Below are 7 crystals of space group P2/m that contain gold. Their density, lattice parameter a and formation energy come from PBE calculations run in GPAW. Unlike the other columns, the mean atomic mass comes from the formula, not from the calculations.

| crystal | density (g/cm³) | mean atomic mass (u) | a (Å) | formation energy (eV/atom) |
|---|---|---|---|---|
| LiAu | 10.4 | 102.0 | 4.79 | -0.48 |
| CuAu3Sn4 | 10.3 | 141.2 | 5.53 | -0.15 |
| CuAu3Sb4 | 10.2 | 142.7 | 5.54 | -0.03 |
| CuAu3Sn2Sb2 | 10.2 | 141.9 | 5.53 | -0.09 |
| Cu7AuO4 | 6.9 | 58.8 | 4.38 | -0.31 |
| Cu3AuSn4 | 8.7 | 107.8 | 5.23 | -0.07 |
| Cu2AuPdSn4 | 9.0 | 113.2 | 5.46 | -0.17 |

No crystal here has a lattice parameter a above that of CuAu3Sb4, which is 5.54 Å, and none has one below that of Cu7AuO4, which is 4.38 Å. Sorting by lattice parameter a roughly sorts by mean atomic mass as well, in the same direction. Taking only the 4 crystals that contain tin, the mean lattice parameter a comes to 5.44 Å, against 4.90 Å for the remaining ones. Volumes from PBE tend to be a little larger than measured ones, which makes the densities a little too low.